The table below gives calculated densities of states near the Fermi level for 15 crystals of space group I-4m2, obtained with LDA as implemented in SIESTA 5.4.2. The calculations use structures previously relaxed with a different method, PBE. The mean atomic mass is not a calculated result. It follows directly from the chemical formula.

| crystal | DOS within 0.2 eV of the Fermi level (states/eV per atom) | mean atomic mass (u) |
|---|---|---|
| MnFeNi2 | 0.93 | 57 |
| NbAl2Ni | 0.87 | 51 |
| BaReBi2 | 0.83 | 185 |
| TaAl2Ni | 0.79 | 73 |
| HfCoNiSi2 | 0.79 | 70 |
| TiTaO4 | 0.70 | 49 |
| SnAs2Te2S2 | 0.62 | 84 |
| GeAs2Te2S2 | 0.56 | 77 |
| GePb | 0.55 | 140 |
| TiVO4 | 0.55 | 27 |
| GaSn | 0.53 | 94 |
| SiPb | 0.50 | 118 |
| TiWO4 | 0.33 | 49 |
| NbSi4C5 | 0.29 | 27 |
| In2SnTe2S2 | 0.28 | 95 |

The values of density of states near the Fermi level span from 0.28 states/eV per atom (In2SnTe2S2) up to 0.93 states/eV per atom (MnFeNi2). Sorting by density of states near the Fermi level does not bring the values of mean atomic mass into any recognisable order. Averaged over the 4 entries that contain nickel, the density of states near the Fermi level is 0.84 states/eV per atom, compared with 0.52 states/eV per atom for the rest. Please bear in mind that some of these crystals exist only on paper, and calculations like these do not show which can be made.